Calculations with PBE+U in VASP 6.6.1 gave the band gap on the k-point mesh, maximum atomic spin moment and formation energy shown here. The table contains 8 crystals that contain lanthanum. A gap below 0.1 eV counts as zero. Unlike the other columns, the mean atomic mass is fixed by the formula.

| crystal | gap on the k-point mesh (eV) | max. spin moment of an atom (μB) | mean atomic mass (u) | formation energy (eV/atom) |
|---|---|---|---|---|
| CaLaNi2O5 (P4/mmm) | 0.0 | 1.55 | 42 | -2.23 |
| BaLa2Mn2O7 (Cmcm) | 0.0 | 3.99 | 53 | -3.03 |
| LaV2BiO7 (Imma) | 0.6 | 1.04 | 51 | -2.64 |
| LiLaMnO4 (P4/nmm) | 0.0 | 3.07 | 38 | -2.67 |
| Sr2LaCr2O7 (I4mm) | 0.0 | 2.67 | 44 | -2.92 |
| LaMnF7 (P2_1) | 2.7 | 2.95 | 36 | -3.42 |
| CsLaVO4 (P4/nmm) | 2.0 | 1.00 | 55 | -2.90 |
| LaMnSO6 (C2/c) | 1.1 | 3.86 | 36 | -2.27 |

Among these crystals, the formation energy is highest for CaLaNi2O5 (-2.23 eV/atom). It is lowest for LaMnF7 (-3.42 eV/atom). In this table, the formation energy does not follow the maximum atomic spin moment in any clear way. Whether all of these crystals can be produced is not settled by these calculations. Some are known only as computed structures.